### Calculated effective electron mass, minimum direct gap and formation energy for crystals of space group Pm

The effective electron mass, minimum direct gap and formation energy of 14 crystals of space group Pm were calculated with PBE, using CP2K, and are given in the table. The mean atomic mass column comes from the formula, not from the calculations.

| crystal | electron mass (mₑ) | minimum direct gap (eV) | formation energy (eV/atom) | mean atomic mass (u) |
|---|---|---|---|---|
| La2YAlO6 | 0.52 | 3.4 | -3.220 | 49.0 |
| ScAl3O6 | 0.55 | 3.2 | -2.936 | 22.2 |
| Y2SiGeO7 | 0.51 | 4.2 | -2.843 | 35.5 |
| ZrHfGe2O8 | 0.71 | 4.0 | -2.448 | 45.2 |
| ZrSi2GeO8 | 0.57 | 1.5 | -2.360 | 29.0 |
| MoSnO5 | 0.50 | 1.4 | -1.501 | 42.1 |
| ZrHfTi2S8 | 0.48 | 0.6 | -1.382 | 51.8 |
| ZrSi4GeN8 | 0.68 | 2.6 | -0.845 | 27.7 |
| Ga3AlN4 | 0.20 | 2.2 | -0.690 | 36.5 |
| YGa2BN4 | 0.23 | 1.9 | -0.611 | 36.9 |
| Cd3PbSe2S2 | 0.18 | 1.3 | -0.574 | 95.8 |
| Al8As7P | 0.32 | 1.5 | -0.499 | 48.2 |
| Bi2Sb2Te5Se | 0.12 | 0.4 | -0.189 | 137.8 |
| Si2GeSn3N8 | 0.24 | 1.4 | -0.051 | 42.6 |

The largest effective electron mass belongs to ZrHfGe2O8 (0.71 mₑ), the smallest effective electron mass to Bi2Sb2Te5Se (0.12 mₑ). A higher formation energy generally goes with a smaller effective electron mass here, though not in every case. ZrSi4GeN8 and Y2SiGeO7 go against this: ZrSi4GeN8 has the higher formation energy (-0.845 eV/atom against -2.843 eV/atom) but the larger effective electron mass (0.68 mₑ against 0.51 mₑ). Crystals that contain zirconium (4 of them) average 0.61 mₑ in effective electron mass. The others average 0.34 mₑ.